### Elastic constant C12 and density across crystals that contain antimony

This brief covers 9 crystals that contain antimony. For each, it gives elastic constant C12 and density. The values come from PET-OMAD-S+D3(BJ) calculations run in UPET 0.3.1.

| crystal | C12 (GPa) | density (g/cm³) |
|---|---|---|
| Al3SbP2 (P3m1) | 54.08 | 3.274 |
| Al2SbAs (P3m1) | 45.02 | 4.146 |
| Al4SbAs3 (R3m) | 44.27 | 3.993 |
| In2SbP (P3m1) | 42.91 | 5.517 |
| Ga7Sb2As5 (R3m) | 40.12 | 5.583 |
| Al5SbAs2P2 (I-4m2) | 39.88 | 3.482 |
| Al2GaSb2As (I-4m2) | 26.56 | 4.728 |
| BiSbTe2Se (R3m) | 25.26 | 7.640 |
| GaInSb2 (P-4m2) | 23.17 | 5.856 |

The elastic constant C12 and the density tend to move in opposite directions. Crystals with a higher elastic constant C12 mostly have a lower density. Not every pair fits. For Al2SbAs, the elastic constant C12 is 45.02 GPa, higher than the 39.88 GPa of Al5SbAs2P2. Its density of 4.146 g/cm³ is higher than the 3.482 g/cm³ of Al5SbAs2P2.

One more case is Ga7Sb2As5 against Al2GaSb2As. For elastic constant C12, Ga7Sb2As5 has 40.12 GPa and Al2GaSb2As has 26.56 GPa. For density, Ga7Sb2As5 has 5.583 g/cm³ and Al2GaSb2As has 4.728 g/cm³. Ga7Sb2As5 thus combines the higher elastic constant C12 with the higher density. For density, BiSbTe2Se leads with 7.640 g/cm³. Al3SbP2 comes last with 3.274 g/cm³. Of the crystals listed, 5 contain aluminium. On average, their density is 3.925 g/cm³. For the others it is 6.149 g/cm³.